**Calculated elastic constant C44 and minimum optical phonon frequency for crystals of four elements**

For 9 crystals of four elements, we calculated the elastic constant C44 and minimum optical phonon frequency with MACE-MPA-0, running MACE. Here is what came out.

| crystal | structure | C44 (GPa) | min. optical phonon at Γ (cm⁻¹) |
|---|---|---|---|
| InAu2Sn2Pb | R3m | 17.1 | 32.31 |
| Al2FeRuO6 | R3 | 64.0 | 155.33 |
| CaLa2HfZn4 | R-3m | 15.1 | 50.78 |
| ZrHf2NbO8 | R3m | 163.7 | 81.88 |
| Ba3ZrNb2O9 | P-3m1 | 82.6 | 81.17 |
| CrAgSeS | R3m | 17.6 | 39.55 |
| Cd6TeSe3S2 | P3m1 | 11.6 | 20.22 |
| Sr3VMoO7 | I4mm | 56.0 | 64.74 |
| TaNbCrC3 | P3m1 | 184.1 | 97.59 |

As a rough rule here, the higher the minimum optical phonon frequency, the higher the elastic constant C44. Al2FeRuO6 and ZrHf2NbO8 go against this. The minimum optical phonon frequency of Al2FeRuO6 is higher (155.33 cm⁻¹ versus 81.88 cm⁻¹), but its elastic constant C44, 64.0 GPa, is lower than the 163.7 GPa of ZrHf2NbO8. The minimum optical phonon frequency barely separates ZrHf2NbO8 from Ba3ZrNb2O9, at 81.88 cm⁻¹ and 81.17 cm⁻¹, while the elastic constant C44 does, at 163.7 GPa and 82.6 GPa.